For 6 point defects in crystals that contain tin, the outward shift of the neighbours, maximum shift of a host atom and maximum gap near the Fermi level were calculated with r2SCAN, using the unnamed plane-wave code. The results are collected in the following table.

| crystal | crystal structure | defect | mean outward shift of neighbours (Å) | max. shift of a host atom (Å) | max. gap near the Fermi level (eV) |
|---|---|---|---|---|---|
| TiSn3SeS7 | – | Se-on-S antisite (site 3 of 5), sheet, cell of 36 atoms | 0.0 | 0.037 | 0.8 |
| Ba2ZrSnO6 | Fm-3m | O vacancy, cell of 39 atoms | -0.1 | 0.360 | 2.9 |
| Sn4Pb2Se3S3 | Pm | Pb vacancy (next to 5 S and 1 Se), cell of 23 atoms | 0.2 | 0.516 | 0.3 |
| SiGeSn2O8 | P2 | Ge-on-Si antisite, cell of 48 atoms | 0.1 | 0.093 | 2.9 |
| Mg2SiSnN4 | Pc | N vacancy (site 1 of 4), cell of 31 atoms | 0.1 | 0.188 | 1.2 |
| Ge3SnTe2Se2 | Pm | Ge vacancy (site 1 of 3), cell of 31 atoms | 0.2 | 0.243 | 0.5 |

The mean maximum gap near the Fermi level was 0.5 eV for the 3 crystals that contain selenium and 2.3 eV for the others. Where the maximum gap near the Fermi level was larger, the outward shift of the neighbours was mostly smaller. One exception was the Ge-on-Si antisite in SiGeSn2O8: its maximum gap near the Fermi level was larger than that of the Se-on-S antisite in TiSn3SeS7 (2.9 eV against 0.8 eV), yet its outward shift of the neighbours, 0.1 Å, was larger than the 0.0 Å of the Se-on-S antisite in TiSn3SeS7.